### Computed distance to the site's neighbours, substitution energy and change in volume per atom of selected aluminium-doped crystals

The table lists the distance to the site's neighbours, substitution energy and change in volume per atom of 9 aluminium-doped crystals, calculated with MACE-MPA-0 in MACE.

```json
[
  {"crystal": "ZnGeO3", "crystal structure": "R3c", "defect": "Al-doped, cell of 40 atoms", "mean distance to neighbours (Å)": 1.9139, "substitution energy (eV)": -3.630, "change in volume (%)": -0.1},
  {"crystal": "ZnCdSn2O6", "crystal structure": "R3", "defect": "Al-doped, cell of 40 atoms", "mean distance to neighbours (Å)": 1.9364, "substitution energy (eV)": -3.039, "change in volume (%)": -1.6},
  {"crystal": "IrRuO4", "crystal structure": "P-42_1m", "defect": "Al-doped, cell of 24 atoms", "mean distance to neighbours (Å)": 1.9411, "substitution energy (eV)": -4.059, "change in volume (%)": -1.7},
  {"crystal": "ScGaN2", "crystal structure": "R-3m", "defect": "Al-doped, +1% biaxial strain in the (0001) plane, cell of 28 atoms", "mean distance to neighbours (Å)": 2.1257, "substitution energy (eV)": -2.146, "change in volume (%)": -0.3},
  {"crystal": "CoNi2Si6", "crystal structure": "Immm", "defect": "Al-doped, cell of 36 atoms", "mean distance to neighbours (Å)": 2.4182, "substitution energy (eV)": -0.366, "change in volume (%)": 0.4},
  {"crystal": "Si7Ge", "crystal structure": "R3", "defect": "Al-doped, cell of 32 atoms", "mean distance to neighbours (Å)": 2.4884, "substitution energy (eV)": 0.168, "change in volume (%)": 0.4},
  {"crystal": "Mg2Si", "crystal structure": "antifluorite", "defect": "Al-doped, cell of 48 atoms", "mean distance to neighbours (Å)": 2.6418, "substitution energy (eV)": 0.412, "change in volume (%)": -0.6},
  {"crystal": "PtSi", "crystal structure": "Pnma", "defect": "Al-doped, cell of 32 atoms", "mean distance to neighbours (Å)": 2.6556, "substitution energy (eV)": 1.802, "change in volume (%)": 0.2},
  {"crystal": "CoSn2", "crystal structure": "I4/mcm", "defect": "Al-doped, cell of 24 atoms", "mean distance to neighbours (Å)": 3.1185, "substitution energy (eV)": -0.204, "change in volume (%)": -1.7}
]
```

In most cases, the substitution energy is higher where the distance to the site's neighbours is larger. Compare Al-doped CoSn2 and Al-doped Mg2Si: distance to the site's neighbours 3.1185 Å against 2.6418 Å, substitution energy -0.204 eV against 0.412 eV. Despite the larger distance to the site's neighbours, Al-doped CoSn2 has the lower substitution energy.